Calculated minimum direct gap, electron affinity and ionisation energy for 11 sheets that contain selenium. Method: PBEsol+D3(BJ). Code: GPAW. Geometry came from an earlier relaxation with r2SCAN+D3(BJ), not with the method used here.

| crystal | form | minimum direct gap (eV) | electron affinity (eV) | ionisation energy (eV) |
|---|---|---|---|---|
| GaIn5Se4S2 | single layer | 1.63 | 4.500 | 6.0 |
| GeAsSe | 2 layers | 1.79 | 3.662 | 5.4 |
| Sn2Se3S | 2 layers | 0.83 | 5.270 | 6.0 |
| Bi2Se3 | 3 layers | 0.46 | 4.967 | 5.4 |
| GaSe | single layer | 2.13 | 3.569 | 5.6 |
| SnSe2 | 4 layers | 0.92 | 5.337 | 6.0 |
| AlSe | 4 layers | 2.03 | 3.670 | 4.9 |
| InSe | 2 layers | 1.07 | 4.641 | 5.7 |
| In2SeS | 2 layers | 1.23 | 4.674 | 5.9 |
| As2Se3 | single layer | 0.88 | 4.215 | 4.9 |
| Sb2Te2Se | 2 layers | 0.43 | 4.585 | 5.0 |

Most crystals here follow one pattern. The larger the minimum direct gap, the smaller the electron affinity. A few break it. SnSe2 and Sb2Te2Se go against this. Minimum direct gap: 0.92 eV for SnSe2, 0.43 eV for Sb2Te2Se. Electron affinity: 5.337 eV for SnSe2, 4.585 eV for Sb2Te2Se. So SnSe2 has the larger minimum direct gap but the larger electron affinity. GaSe has the largest minimum direct gap in the table, 2.13 eV. Sb2Te2Se has the smallest, 0.43 eV.